### Data on volume per atom and density for crystals of space group R-3c

Using GPAW 26.7.0 with PBE, we calculated the volume per atom and density of 13 crystals of space group R-3c, and the results are collected in the table. The mean atomic mass needs no calculation beyond the formula itself.

| crystal | volume per atom (Å³) | mean atomic mass (u) | density (g/cm³) |
|---|---|---|---|
| NaNO3 | 13.2 | 17.00 | 2.143 |
| SO3 | 8.1 | 20.01 | 4.083 |
| FeCO3 | 9.9 | 23.17 | 3.876 |
| CoCO3 | 9.5 | 23.79 | 4.138 |
| Ga2O3 | 10.3 | 37.49 | 6.065 |
| Fe2S3 | 13.9 | 41.57 | 4.972 |
| Ga2S3 | 18.8 | 47.13 | 4.153 |
| Rh2O3 | 11.0 | 50.76 | 7.644 |
| ZrCdS3 | 22.7 | 59.96 | 4.380 |
| In2S3 | 22.8 | 65.16 | 4.746 |
| Ga2Se3 | 22.3 | 75.27 | 5.598 |
| Cs4PbBr6 | 45.6 | 110.75 | 4.029 |
| Ag2I3 | 33.1 | 119.29 | 5.988 |

At 45.6 Å³, the volume per atom of Cs4PbBr6 is the largest listed. SO3 sits at the other end with 8.1 Å³. In general, a larger volume per atom goes with a higher mean atomic mass in this table. NaNO3 and CoCO3 run against this tendency: NaNO3 has the larger volume per atom of the two (13.2 Å³ against 9.5 Å³), yet its mean atomic mass is lower (17.00 u against 23.79 u). Along the series Ga2O3 10.3 Å³, Ga2S3 18.8 Å³, Ga2Se3 22.3 Å³, only one element changes, moving down its group, and the volume per atom rises at each step. Averaged over the 6 crystals that contain oxygen, the volume per atom is 10.3 Å³. For the rest, it is 25.6 Å³.